## The mean nearest-neighbour distance, density and band gap of crystals that contain oxygen as calculated

For 16 crystals that contain oxygen, the following table gives the mean nearest-neighbour distance, density and band gap. These values come from calculations with AM05, carried out in VASP 6.6.1.

| crystal | structure | mean nearest-neighbour distance (Å) | density (g/cm³) | band gap (eV) |
|---|---|---|---|---|
| Ba2TaBiO6 | Fm-3m | 2.228 | 7.973 | 2.54 |
| MgCuO2 | P-6m2 | 2.018 | 4.585 | 0.00 |
| ScBiO3 | R3c | 2.103 | 7.353 | 3.16 |
| Zr5TiO6 | P-6 | 2.155 | 6.827 | 0.00 |
| ZrO | P-62m | 2.172 | 7.075 | 0.00 |
| AlCuO2 | R-3m | 1.870 | 5.113 | 1.97 |
| TiTaSn2O6 | P4/mmm | 2.117 | 7.446 | 0.00 |
| TiSiO4 | Cmmm | 1.826 | 4.244 | 1.06 |
| HfSiO4 | F-43m | 1.677 | 3.261 | 5.09 |
| K2BaGeO4 | I-4 | 2.110 | 3.589 | 2.94 |
| Ba2TaBiO6 | C2/m | 2.164 | 8.088 | 2.41 |
| NbAlCO | P3m1 | 1.948 | 4.962 | 0.00 |
| CoPdO2 | R-3m | 1.908 | 8.148 | 0.00 |
| Sr2ZrSnO6 | P4/mmm | 2.211 | 5.771 | 2.63 |
| TiO | P-62m | 2.002 | 5.246 | 0.00 |
| Bi2SeO2 | I4/mmm | 2.505 | 9.607 | 0.44 |

If we separate out the 3 crystals that contain barium, their mean band gap is 2.63 eV, while the others average 1.10 eV. Knowing the band gap of a crystal in this table tells us little about its density, since the two are not related in any evident way.

As a rule, band gaps obtained with AM05 come out smaller than measured values.